# Computed band gaps across crystals of three elements

This table brings together the band gaps of 11 crystals of three elements. The numbers come from calculations with TASK in VASP 6.6.1. The crystal structures were relaxed beforehand with r2SCAN. Mean atomic masses are included for reference. They come from the formulas, not from the calculations.

| crystal | band gap (eV) | mean atomic mass (u) |
|---|---|---|
| VWB4 (Pmmm) | 0.00 | 46 |
| MgZnO2 (P3m1) | 3.41 | 30 |
| VWB4 (Pmma) | 0.00 | 46 |
| RbNbO3 (P4mm) | 2.52 | 45 |
| Al5GaAs6 (P3m1) | 2.34 | 55 |
| GaIn5Sb6 (P3m1) | 0.00 | 115 |
| Al5GaSb6 (P3m1) | 1.43 | 78 |
| Al5GaN6 (P3m1) | 4.12 | 24 |
| HfInN2 (P4/mmm) | 0.00 | 80 |
| Al5GaP6 (P3m1) | 2.37 | 33 |
| Co3PdSi4 (R3) | 0.00 | 49 |

- In the series Al5GaN6 4.12 eV, Al5GaP6 2.37 eV, Al5GaAs6 2.34 eV, Al5GaSb6 1.43 eV, only one element changes, moving down its group, and the band gap falls at every step.
- On the whole, the band gap and the mean atomic mass run against each other: where the band gap is larger, the mean atomic mass tends to be lower.
- Compare Al5GaSb6 with VWB4 (Pmmm): the band gap is larger for Al5GaSb6 (1.43 eV against 0.00 eV), while the mean atomic mass is higher (78 u against 46 u).
- Al5GaAs6 does not follow the tendency either. Its band gap of 2.34 eV is larger than the 0.00 eV of VWB4 (Pmma), while its mean atomic mass of 55 u is higher than that of VWB4 (Pmma), which is 46 u.
- The mean band gap is 2.56 eV among the 4 crystals that contain aluminium and 0.85 eV among the rest.